## Crystals of space group F-43m that contain oxygen compared by formation energy, band gap and lattice parameter a

Below are the formation energy, band gap and lattice parameter a of 8 crystals of space group F-43m that contain oxygen. Each value was computed with PBEsol in Quantum ESPRESSO 7.5.

```
crystal     formation energy (eV/atom)  band gap (eV)  a (Å)
Li6PClO5                       −2.2471            5.5   8.21
Li6PBrO5                       −2.2250            5.3   8.27
Li6PIO5                        −2.1667            5.3   8.39
BaNaTiBiO6                     −2.1144            0.7   8.09
MgCr4NiO8                      −1.8927            0.0   8.29
TaZnSbO6                       −1.6464            0.0   7.79
BaTeO4                         −1.3007            2.1   7.94
BaSnSO6                        −1.2921            0.0   7.60
```

Li6PIO5 has the largest lattice parameter a in the table (8.39 Å). The smallest lattice parameter a is found for BaSnSO6 (7.60 Å). There is a general tendency for the lattice parameter a to be smaller where the formation energy is higher. Compare Li6PIO5 (formation energy −2.1667 eV/atom, lattice parameter an 8.39 Å) with Li6PClO5 (formation energy −2.2471 eV/atom, lattice parameter an 8.21 Å). The formation energy is higher for Li6PIO5, but the lattice parameter a is larger, contrary to the tendency. Among the 3 crystals that contain phosphorus, the lattice parameter a averages 8.29 Å, and among the others it averages 7.94 Å. The lattice parameter a increases at each step of the series Li6PClO5 8.21 Å, Li6PBrO5 8.27 Å, Li6PIO5 8.39 Å, in which only one element changes, moving down a group of the periodic table.